## Table of Poisson's ratio and Young's modulus for crystals that contain titanium

Listed here are 11 crystals that contain titanium, each with its Poisson's ratio and Young's modulus as calculated in the unnamed code at the PBEsol level.

```
crystal    structure  Poisson's ratio  Young's modulus (GPa)
TiIr7          Fm-3m             0.23                  574.1
TiMo2B6         R-3m             0.23                  477.8
ZrHfTi2N4       Pmm2             0.26                  391.7
Ba2TiMoO6      Fm-3m             0.26                  272.0
HfTiSi3Ge         C2             0.21                  249.9
Ti2AlO5         Cmcm             0.31                  212.2
TiAl          P4/mmm             0.25                  180.5
Ti2Al5W       P4/mmm             0.27                  178.6
TiSF2         P4/mmm             0.28                  136.7
TiO2          P6_222             0.42                   37.6
BaTiS4          C2/c             0.34                   33.7
```

There is a general tendency for the Poisson's ratio to be lower in crystals whose Young's modulus is higher, with some exceptions. One exception to this is ZrHfTi2N4, which has a higher Young's modulus than HfTiSi3Ge (391.7 GPa against 249.9 GPa), yet its Poisson's ratio of 0.26 is higher than the 0.21 of HfTiSi3Ge.